## Computed work function, energy above the bulk, mean nearest-neighbour distance and layer spacing of sheets that contain sulfur

The table lists work function, energy above the bulk, mean nearest-neighbour distance and layer spacing for 9 sheets that contain sulfur, calculated at the rev-vdW-DF2 level with CP2K 2026.2.

```
crystal,form,work function (eV),energy above the bulk (J/m²),mean nearest-neighbour distance (Å),layer spacing (Å)
ReMoS4,3 layers,4.429,0.5,2.3939,6.137
ReW2MoS8,2 layers,4.070,0.5,2.4088,6.119
TaWS4,3 layers,5.931,0.5,2.4285,6.034
NbS2,5 layers,6.343,0.5,2.4901,6.060
Nb3MoS8,2 layers,6.248,0.5,2.4606,6.051
HfNbS4,2 layers,5.696,0.5,2.5027,5.846
TaS2,3 layers,6.171,0.4,2.4757,6.146
TiSnS4,2 layers,6.471,0.4,2.4739,5.699
ZrSnS4,4 layers,6.731,0.4,2.5834,5.755
```

As a rule, though not strictly, work functions and mean nearest-neighbour distances rise together in this table. The tendency does not hold for Nb3MoS8 and HfNbS4. With a larger work function (6.248 eV against 5.696 eV), Nb3MoS8 still has a smaller mean nearest-neighbour distance (2.4606 Å against 2.5027 Å).